For 14 crystals of the WC type, the density and lattice parameter c were computed with r2SCAN in VASP. The table shows them.

```
crystal  density (g/cm³)  c (Å)
MgZr               4.320  5.529
GaP                4.812  3.146
SnS                5.155  3.769
TiO                5.489  2.827
CoP                6.371  2.465
YNb                6.374  5.269
TiTe               6.844  3.638
NbAs               7.920  3.458
CoAg               9.628  4.614
ZrHf               9.794  5.095
CoPd              10.473  4.234
CuRh              10.665  4.280
AlW               11.353  4.439
TaCo              13.615  4.147
```

The density ranges from 4.320 g/cm³ for MgZr to 13.615 g/cm³ for TaCo. Sorting by density does not sort the lattice parameter c in any recognizable way. For the 4 crystals that contain cobalt, the density averages 10.022 g/cm³. The remaining crystals average 7.273 g/cm³.